I ran PBEsol calculations in VASP on 7 crystals of four elements, and the table below collects their density and volume per atom. Unlike the other columns, the mean atomic mass follows from the formula alone.

```
crystal             mean atomic mass (u)  density (g/cm³)  volume per atom (Å³)
Cu2PbAsP (P4mm)                     88.0             7.21                 20.27
Cd2Sn2BiSb3 (C2)                   129.6             6.15                 34.98
Be3Cd4Te6Se (Cm)                    94.4             5.68                 27.60
BaSrMn2O6 (P-6m2)                   43.1             5.55                 12.90
BaSnCl2O2 (P4mm)                    59.8             5.06                 19.65
Ca2TiNbSe6 (P-3m1)                  69.5             4.93                 23.39
MgInS2I (P2/m)                      66.0             4.18                 26.23
```

Cd2Sn2BiSb3 has the largest volume per atom here (34.98 Å³), while BaSrMn2O6 has the smallest (12.90 Å³). On the whole, the volume per atom follows the mean atomic mass: a higher mean atomic mass mostly comes with a larger volume per atom. Cu2PbAsP and MgInS2I do not fit the tendency. With 88.0 u against 66.0 u, Cu2PbAsP has the higher mean atomic mass, while its volume per atom of 20.27 Å³ is smaller than the 26.23 Å³ of MgInS2I.